The table below lists the volume per atom and effective hole mass of 16 crystals that contain scandium. All values were calculated with PBEsol in the unnamed plane-wave code.

<table>
<tr><th>crystal</th><th>volume per atom (Å³)</th><th>hole mass (mₑ)</th></tr>
<tr><td>Sc2ZrPbO6 (R32)</td><td>12.62</td><td>2.9</td></tr>
<tr><td>Sc2AlGaN4 (I-4)</td><td>12.49</td><td>2.7</td></tr>
<tr><td>ScGaB2O6 (R-3)</td><td>9.26</td><td>2.0</td></tr>
<tr><td>ScNbO4 (I4_1/a)</td><td>10.74</td><td>1.7</td></tr>
<tr><td>ScInB2O6 (R-3)</td><td>10.21</td><td>1.5</td></tr>
<tr><td>La2ScAlO6 (C2/m)</td><td>11.89</td><td>1.5</td></tr>
<tr><td>LuScB2O6 (R-3)</td><td>10.54</td><td>1.4</td></tr>
<tr><td>La2ScGaO6 (C2/m)</td><td>12.35</td><td>1.3</td></tr>
<tr><td>ScAlIn2O6 (C2/m)</td><td>11.00</td><td>1.2</td></tr>
<tr><td>Lu2ScAlO6 (C2/m)</td><td>10.98</td><td>1.2</td></tr>
<tr><td>ScAlGa2O6 (C2/m)</td><td>10.12</td><td>1.1</td></tr>
<tr><td>Y2ScAlO6 (C2/m)</td><td>11.16</td><td>1.0</td></tr>
<tr><td>ScAlO3 (R-3c)</td><td>9.40</td><td>0.9</td></tr>
<tr><td>LiScRhSb (F-43m)</td><td>16.08</td><td>0.4</td></tr>
<tr><td>ScGa3C3 (P6_3/mmc)</td><td>11.91</td><td>0.3</td></tr>
<tr><td>ScIn3C3 (P6_3/mmc)</td><td>15.16</td><td>0.2</td></tr>
</table>

The volume per atom runs from 9.26 Å³ for ScGaB2O6 up to 16.08 Å³ for LiScRhSb. For this set of crystals, there is no clear link between the volume per atom and the effective hole mass. The 12 crystals that contain oxygen have a mean volume per atom of 10.86 Å³. For the others, the mean is 13.91 Å³. A similar volume per atom does not mean a similar effective hole mass: Sc2AlGaN4 and La2ScGaO6 have 12.49 Å³ and 12.35 Å³, but 2.7 mₑ and 1.3 mₑ.